## Crystals of three elements and their calculated effective hole mass, effective electron mass and minimum direct gap

The table below gives the effective hole mass, effective electron mass and minimum direct gap of 10 crystals of three elements, as calculated with optB86b-vdW in VASP. All structures used here were first relaxed with r2SCAN. The values of mean atomic mass are taken from the formula of each crystal and were not calculated.

```
crystal            mean atomic mass (u)  hole mass (mₑ)  electron mass (mₑ)  minimum direct gap (eV)
Ga3AlN4 (Pm)                         37            0.60                0.21                    2.450
InAgS2 (I-42d)                       72            0.20                0.08                    0.358
LiNbS3 (R3c)                         39            0.81                0.77                    1.084
Si7SnC8 (Pm)                         26            0.66                0.35                    1.673
AlIn3N4 (Pm)                         53            0.18                0.07                    0.392
Sc3AlN4 (Pm)                         27            0.42                0.57                    1.639
Y3AlN4 (Pm)                          44            0.79                0.34                    1.802
LiBiO3 (R-3)                         53            2.92                0.37                    1.528
NaLiS2 (P6_3/mmc)                    24            0.95                0.71                    1.427
Mg5Te4S (I-4m2)                      66            0.47                0.21                    2.200
```

At the upper end of the range in effective electron mass stands LiNbS3, with 0.77 mₑ. At the lower end stands AlIn3N4, with 0.07 mₑ. The effective electron mass generally increases with the effective hole mass. Where the effective hole mass is larger, the effective electron mass is for the most part larger too. The tendency does not hold for Y3AlN4 and Sc3AlN4. With an effective hole mass of 0.79 mₑ, Y3AlN4 lies above Sc3AlN4 at 0.42 mₑ, yet the effective electron mass of Y3AlN4 is smaller, with 0.34 mₑ against 0.57 mₑ.